Here you'll find 10 films with (010) faces. For each, the ionisation energy and band gap were calculated with PBE in SIESTA 5.4.2. Before these calculations, all structures had been relaxed with PBEsol.

| crystal | crystal structure | film | ionisation energy (eV) | band gap (eV) |
|---|---|---|---|---|
| HfGeO4(010) | P2_1/m | 7.8 Å | 7.13 | 4.067 |
| LaNbO4(010) | C2/c | 11.4 Å | 6.56 | 3.578 |
| YNbO4(010) | C2/c | 16.4 Å | 6.82 | 3.249 |
| TaAlO4(010) | Pbcn | 16.9 Å | 6.95 | 3.207 |
| Zn2CdHgS4(010) | Cm | 3.9 Å | 6.01 | 2.827 |
| Zn3CdO4(010) | Cm | 8.3 Å | 5.84 | 1.178 |
| Al4GaAs5(010) | Imm2 | 10.1 Å | 5.11 | 0.794 |
| MnSbS2Br(010) | C2/m | 7.6 Å | 5.15 | 0.790 |
| SnS(010) | Pnma | 6.0 Å | 4.85 | 0.681 |
| GaInAs2(010) | Cm | 6.2 Å | 4.88 | 0.366 |

Crystals with a higher ionisation energy tend to have a larger band gap as well. Not every pair fits. The ionisation energy of TaAlO4(010) is higher than that of LaNbO4(010) (6.95 eV against 6.56 eV), and still the band gap of TaAlO4(010) is smaller (3.207 eV against 3.578 eV). HfGeO4(010) comes out on top for band gap with 4.067 eV, while GaInAs2(010) sits at the bottom with 0.366 eV. On average, the band gap is 3.056 eV for the 5 crystals that contain oxygen and 1.092 eV for the rest.